The table lists the mean nearest-neighbour distance and surface energy of 11 films with (11-20) faces, calculated with PET-MAD-S 1.6 in UPET.

```
crystal            crystal structure    film  mean nearest-neighbour distance (Å)  surface energy (J/m²)
LiSbTe2(11-20)                 P-3m1   4.3 Å                               2.7119                  0.242
ZnCdTe2(11-20)                   R3m   6.8 Å                               2.6547                  0.321
GaInSbAs(11-20)                 P3m1   6.4 Å                               2.5576                  0.409
Ge2SnTe2Se(11-20)               P3m1   6.3 Å                               2.6585                  0.431
CdZnS2(11-20)                   P3m1   6.0 Å                               2.3317                  0.439
Ga3SbAs2(11-20)                 P3m1  10.4 Å                               2.4758                  0.587
GaInP2(11-20)                    R3m   4.0 Å                               2.3495                  0.605
Ga5As2P3(11-20)                  R3m   4.0 Å                               2.3226                  0.634
LiAgF2(11-20)               P6_3/mmc   4.4 Å                               1.9868                  0.686
GaAlAs2(11-20)                   R3m  18.0 Å                               2.4445                  0.780
TaMoC2(11-20)                  P-6m2   7.4 Å                               2.1129                  3.266
```

A larger mean nearest-neighbour distance is, for the most part, accompanied by a lower surface energy. GaAlAs2(11-20) and CdZnS2(11-20) depart from this pattern. The mean nearest-neighbour distance is larger for GaAlAs2(11-20) (2.4445 Å) than for CdZnS2(11-20) (2.3317 Å), yet the surface energy of GaAlAs2(11-20), at 0.780 J/m², is higher than the 0.439 J/m² found for CdZnS2(11-20). Of the crystals in the table, TaMoC2(11-20) has the highest surface energy, 3.266 J/m², and LiSbTe2(11-20) the lowest surface energy, 0.242 J/m².